**Calculated work function and mean nearest-neighbour distance for films with (100) faces that contain antimony**

Each row is one of 7 films with (100) faces that contain antimony. The columns give the work function and mean nearest-neighbour distance. These are calculated values (PBEsol, the unnamed code).

| crystal | crystal structure | film | work function (eV) | mean nearest-neighbour distance (Å) |
|---|---|---|---|---|
| Rb4K11Ba6Sb9(100) | – | 9 Å, Rb at the surface | 2.4 | 3.5032 |
| GaSbP2(100) | Ima2 | 9.6 Å | 4.9 | 2.3949 |
| Hf2Ge2SbP(100) | – | 8 Å, P at the surface | 4.3 | 2.6768 |
| GaPd2Sb(100) | Pmn2_1 | 7.4 Å | 4.6 | 2.5168 |
| Hf2Ge2SbAs(100) | – | 8 Å, As at the surface | 4.2 | 2.7214 |
| LaScSb(100) | I4/mmm | 9.0 Å | 3.3 | 3.0852 |
| AlSb(100) | Cmcm | 10.9 Å | 4.5 | 2.7393 |

Rb4K11Ba6Sb9(100) has the largest mean nearest-neighbour distance in the table, with 3.5032 Å. GaSbP2(100) has the smallest mean nearest-neighbour distance, with 2.3949 Å. Crystals with a larger mean nearest-neighbour distance tend to have a smaller work function. The trend is not strict. For AlSb(100) the mean nearest-neighbour distance is 2.7393 Å, for Hf2Ge2SbP(100) it is 2.6768 Å. So AlSb(100) has the larger mean nearest-neighbour distance. But the work function of AlSb(100) (4.5 eV) is larger than that of Hf2Ge2SbP(100) (4.3 eV).